## Crystals with the rock-salt structure: calculated Fermi velocity and density of states near the Fermi level

For this part of the work we calculated the Fermi velocity and density of states near the Fermi level of 11 crystals with the rock-salt structure, using LDA as implemented in Elk 10.4.9, and the results are collected in the table below. The structures used here were relaxed beforehand with PBE. Unlike the other columns, the mean atomic mass was not calculated but taken from the formula of each crystal.

```
crystal  mean atomic mass (u)  mean Fermi velocity (×10⁵ m/s)  DOS within 0.2 eV of the Fermi level (states/eV per atom)
VN                      32.47                           4.406                                                      0.858
ZrC                     51.62                           5.534                                                      0.157
NbC                     52.46                           7.998                                                      0.372
ZrN                     52.62                          10.110                                                      0.338
InSi                    71.45                          12.033                                                      0.511
GaAs                    72.32                           9.464                                                      0.579
SiSn                    73.40                          12.909                                                      0.545
HfN                     96.25                          10.814                                                      0.309
TaC                     96.48                           9.342                                                      0.324
ZnTe                    96.49                           6.355                                                      0.529
ScBi                   126.97                           5.914                                                      0.205
```

Knowing the mean atomic mass of a crystal in this table tells us little about its density of states near the Fermi level. The highest density of states near the Fermi level in the table belongs to VN (0.858 states/eV per atom), and the lowest to ZrC (0.157 states/eV per atom). The 3 crystals that contain carbon have a mean density of states near the Fermi level of 0.284 states/eV per atom, against 0.484 states/eV per atom for the remaining ones.